A table of density and minimum optical phonon frequency for crystals that contain titanium

The table lists the density and minimum optical phonon frequency of 11 crystals that contain titanium, which I calculated with r2SCAN+rVV10 in VASP 6.6.1.

\begin{tabular}{lrr}
\hline
crystal & density (g/cm³) & min. optical phonon at Γ (cm⁻¹) \\
\hline
TiSnSe4 (P3m1) & 5.430 & 19.87 \\
TiNbC2 (P4/mmm) & 6.330 & 264.66 \\
HfTiS4 (P-3m1) & 4.716 & 31.55 \\
TiSnPb2O6 (P4/mmm) & 8.845 & -139.06 \\
HfTiS4 (P2/m) & 4.729 & 68.35 \\
TiSe2 (CdI2 type) & 5.159 & 143.38 \\
TiBrN (Pmmn) & 4.300 & 73.38 \\
TiCoAs (half-Heusler) & 7.031 & 258.36 \\
TiMoTe4 (P-6m2) & 6.749 & 22.38 \\
TiS2 (P6\_3/mmc) & 3.165 & 24.92 \\
TiS3 (P2\_1/m) & 3.223 & 84.74 \\
\hline
\end{tabular}

There is no clear pattern connecting the minimum optical phonon frequency with the density in these data. At the top of the range in minimum optical phonon frequency is TiNbC2 with 264.66 cm⁻¹, at the bottom TiSnPb2O6 with −139.06 cm⁻¹.

A reminder on reading the table: I write imaginary phonon frequencies with a minus sign, and a structure with any of them is not stable in this form.